**Calculated band gaps for crystals that contain antimony**

The values below were calculated, not measured. They cover band gaps for 9 crystals that contain antimony and were obtained with r2SCAN in GPAW. These calculations used structures relaxed previously with PBEsol. The mean atomic mass was not calculated but followed from the formula.

```
crystal     structure  band gap (eV)  mean atomic mass (u)
Li2TaSbO6         R-3           3.70                    41
Al6Sb2As3P         Cm           1.44                    55
Cs3Sb           Fm-3m           1.33                   130
Al4Sb3P         P-43m           1.22                    63
LiSbTe2          R-3m           0.94                    96
Na6BiSb         P-6m2           0.60                    59
In4SbAsP2       I-42m           0.37                    90
Ga2InSb2As       P3m1           0.24                    95
Sc6SnB2Sb      P4/mmm           0.00                    53
```

The largest band gap was found for Li2TaSbO6, at 3.70 eV. The smallest band gap was that of Sc6SnB2Sb, at 0.00 eV. Sorting by mean atomic mass gave no clear order in band gap.